Listed below are 13 films that contain sodium together with their ionisation energy, band gap and electron affinity, each obtained from an LAK calculation in VASP. Structural relaxation was carried out separately, with PBEsol, before the present calculations were run.

| crystal | crystal structure | film | ionisation energy (eV) | band gap (eV) | electron affinity (eV) |
|---|---|---|---|---|---|
| Na3Bi(10-10) | P6_3/mmc | 4.7 Å | 2.8 | 0.221 | 2.55 |
| NaMgAs(101) | P4/nmm | 11.2 Å | 5.0 | 0.872 | 4.17 |
| NaZnP(100) | P4/nmm | 12.0 Å | 4.0 | 1.373 | 2.59 |
| NaBeAs(11-20) | P6_3/mmc | 5.7 Å | 4.7 | 1.588 | 3.09 |
| Na2BiSbS4(11-20) | – | 8 Å, Sb at the surface | 5.0 | 2.205 | 2.82 |
| NaBiS2(11-20) | – | 8 Å, Bi at the surface | 5.0 | 2.210 | 2.77 |
| Na2YBiS4(11-20) | – | 8 Å, Y at the surface | 5.3 | 3.151 | 2.15 |
| NaNO2(100) | Imm2 | 3.5 Å | 6.1 | 3.369 | 2.77 |
| NaC(110) | I4_1/acd | 11.9 Å | 5.2 | 3.499 | 1.73 |
| Na2PS3(110) | C2/m | 11.1 Å | 5.3 | 3.515 | 1.83 |
| NaAsBrF5(001) | – | 8 Å, Br at the surface | 7.8 | 3.741 | 4.10 |
| NaCl(110) | rock salt | 7.9 Å | 6.7 | 5.126 | 1.60 |
| NaAsF6(001) | – | 8 Å, F at the surface | 10.5 | 6.288 | 4.21 |

In this table the electron affinity and the band gap vary without any obvious connection to one another. NaMgAs(101) and NaAsF6(001) have almost the same electron affinity (4.17 eV and 4.21 eV) but a clearly different band gap (0.872 eV and 6.288 eV). Of the crystals listed, NaAsF6(001) has the largest electron affinity, at 4.21 eV, and NaCl(110) the smallest electron affinity, at 1.60 eV.